**Mean nearest-neighbour distance, band gap and ionisation energy across films that contain oxygen**

Here are 8 films that contain oxygen with their mean nearest-neighbour distance, band gap and ionisation energy. These values come from PBEsol calculations run in the unnamed code.

| crystal | crystal structure | film | mean nearest-neighbour distance (Å) | band gap (eV) | ionisation energy (eV) |
|---|---|---|---|---|---|
| ZrSeO(001) | P2_13 | 5.8 Å | 2.15 | 1.822 | 5.27 |
| SrNiO3(10-10) | P6_3mc | 13.9 Å | 2.00 | 1.032 | 4.14 |
| La2MgMnO6(11-20) | R-3 | 5.5 Å | 1.95 | 0.928 | 5.30 |
| LiAlO2(11-20) | R-3m | 14.0 Å | 1.91 | 3.633 | 5.84 |
| ZnO(100) | P4_2/mnm | 11.0 Å | 1.90 | 0.971 | 5.69 |
| Zn2CuAs2O8(001) | P-1 | 12.6 Å | 1.75 | 0.738 | 7.16 |
| GeO2(0001) | P3_221 | 19.0 Å | 1.75 | 3.354 | 8.35 |
| SiO2(0001) | P3_221 | 7.3 Å | 1.59 | 3.621 | 8.49 |

There is a general tendency for the mean nearest-neighbour distance to be smaller when the ionisation energy is higher, but it is a tendency, not a strict rule. ZrSeO(001) and SrNiO3(10-10) go against the trend. The ionisation energy is higher for ZrSeO(001) (5.27 eV versus 4.14 eV), but the mean nearest-neighbour distance of ZrSeO(001) (2.15 Å) is larger than that of SrNiO3(10-10) (2.00 Å). Of all the entries, SrNiO3(10-10) has the lowest ionisation energy (4.14 eV), while SiO2(0001) has the highest (8.49 eV).